The table lists band gap, electron affinity and ionisation energy for 9 films with (100) faces. All values were calculated with HSE06 in the unnamed plane-wave code. The crystal structures were relaxed beforehand with PBE.

```
crystal,crystal structure,film,band gap (eV),electron affinity (eV),ionisation energy (eV)
SnO2(100),P4_2/nmc,14.4 Å,1.655,5.98,7.64
Mg2SnO4(100),Pbam,7.8 Å,3.207,4.46,7.66
Pb6Te2SeS3(100),C2/m,13.2 Å,1.457,3.55,5.00
NbAlO4(100),C2/m,5.8 Å,5.184,3.47,8.66
Sr2NiWO6(100),I4/m,11.2 Å,2.878,3.41,6.28
YSc4N5(100),C2/m,14.1 Å,1.195,3.09,4.28
Sr2HfSnO6(100),I4/m,8.7 Å,3.953,3.01,6.96
Sc3GaN4(100),I4/mmm,4.5 Å,2.473,1.86,4.33
SrTiO3(100),I4/mcm,5.6 Å,4.661,1.77,6.44
```

Sorting by band gap gives a rough picture of the ionisation energy. Crystals with a larger band gap mostly also have a higher ionisation energy. The tendency does not hold for every pair. For Sr2NiWO6(100), the band gap is larger than for SnO2(100) (2.878 eV and 1.655 eV), but the ionisation energy is lower (6.28 eV and 7.64 eV). Averaged over the 6 crystals that contain oxygen, the ionisation energy is 7.27 eV. Averaged over the others, it is 4.54 eV.